## Calculated change in volume per atom and substitution energy for point defects in crystals that contain zirconium

The table lists the change in volume per atom and substitution energy of 6 point defects in crystals that contain zirconium, calculated with r2SCAN+D3(BJ) in VASP.

| crystal | crystal structure | defect | change in volume (%) | substitution energy (eV) |
|---|---|---|---|---|
| ZrHf2Se4S2 | Cm | Cl-doped, cell of 27 atoms | -0.738 | -0.58 |
| ZrSnSeS3 | P3m1 | Br-doped, cell of 24 atoms | -0.435 | -0.36 |
| ZrSe2 | CdI2 type | Lu-doped, cell of 27 atoms | -0.237 | 0.04 |
| ZrSnSe4 | P-3m1 | Ga-doped, cell of 24 atoms | -2.482 | 0.72 |
| ZrHf2SeS5 | P3m1 | Sb-doped, cell of 36 atoms | 0.638 | 2.81 |
| ZrHfS4 | P-3m1 | Sb-doped, cell of 24 atoms | 2.215 | 3.59 |

- Crystals with a higher substitution energy mostly have a larger change in volume per atom.
- One exception: Ga-doped ZrSnSe4 has a higher substitution energy than Br-doped ZrSnSeS3 (0.72 eV against -0.36 eV), while its change in volume per atom is smaller (-2.482 % against -0.435 %).
- The substitution energy ranges from -0.58 eV for Cl-doped ZrHf2Se4S2 to 3.59 eV for Sb-doped ZrHfS4.
- Averaged over the 3 crystals that contain hafnium, the substitution energy is 1.94 eV. The remaining crystals average 0.13 eV.

The defects are neutral, and their energies are for atoms exchanged with the pure elements.